The table below lists the product of resistivity and mean free path and density of 7 crystals with the fcc structure, all calculated with PBE+D3(BJ) in VASP.

```
crystal	resistivity × mean free path (×10⁻¹⁶ Ω m²)	density (g/cm³)
Ca	11.977	1.7
Au	8.424	19.0
Ag	8.384	10.6
Tl	7.988	11.6
In	6.985	7.3
Cu	6.539	9.3
Sn	6.245	7.4
```

Au tops the list for density with 19.0 g/cm³, while Ca comes last with 1.7 g/cm³. In this table, product of resistivity and mean free path and density show no clear relation to each other.